Density of states near the Fermi level and formation energy of crystals of space group P3m1 that contain platinum

Calculated density of states near the Fermi level and formation energy for 7 crystals of space group P3m1 that contain platinum. Method PBE, program GPAW. Mean atomic mass is not a calculated result. It follows from the formula.

| crystal | DOS within 0.2 eV of the Fermi level (states/eV per atom) | formation energy (eV/atom) | mean atomic mass (u) |
|---|---|---|---|
| Al5NiPt4 | 0.41 | −0.677 | 97.4 |
| PdPtSbAs | 0.55 | −0.330 | 124.5 |
| NaPdPtSb | 0.54 | −0.170 | 111.6 |
| Pt2RuMo3Si3 | 0.38 | −0.127 | 95.9 |
| NiPtAsI | 0.62 | 0.010 | 113.9 |
| CuPtAsI | 0.59 | 0.016 | 115.1 |
| Fe2Co7Pt | 1.05 | 0.068 | 71.9 |

- In most rows a higher formation energy goes with a higher density of states near the Fermi level.
- Exception: Pt2RuMo3Si3 has the higher formation energy (−0.127 eV/atom vs −0.330 eV/atom for PdPtSbAs), but its density of states near the Fermi level is lower (0.38 states/eV per atom vs 0.55 states/eV per atom).
- Range of density of states near the Fermi level: from 0.38 states/eV per atom for Pt2RuMo3Si3 to 1.05 states/eV per atom for Fe2Co7Pt.